### Fermi velocity, degree of spin polarisation near the Fermi level, lattice parameter a and density of crystals of the CsCl type

The table lists the Fermi velocity, degree of spin polarisation near the Fermi level, lattice parameter a and density of 6 crystals of the CsCl type, calculated with WC in Quantum ESPRESSO 7.5.

| crystal | mean Fermi velocity (×10⁵ m/s) | degree of spin polarisation (%) | a (Å) | density (g/cm³) |
|---|---|---|---|---|
| FeRh | 3.05 | 77.9 | 2.973 | 10.031 |
| AlFe | 3.20 | 74.7 | 2.848 | 5.954 |
| MnAl | 2.66 | 82.3 | 2.917 | 5.483 |
| CoPt | 2.43 | 87.3 | 2.975 | 16.023 |
| MnZn | 2.83 | 43.8 | 2.940 | 7.864 |
| MnAu | 6.19 | 47.2 | 3.166 | 13.183 |

In most cases, a crystal with a higher Fermi velocity has a lower degree of spin polarisation near the Fermi level. Compare AlFe and MnZn: the Fermi velocity of AlFe is higher (3.20 ×10⁵ m/s against 2.83 ×10⁵ m/s), but its degree of spin polarisation near the Fermi level is higher (74.7 % against 43.8 %).

At 87.3 %, the degree of spin polarisation near the Fermi level of CoPt is the highest in the table. At 43.8 %, that of MnZn is the lowest. Crystals that contain manganese (3 in the table) average 57.8 % in degree of spin polarisation near the Fermi level, the rest 80.0 %.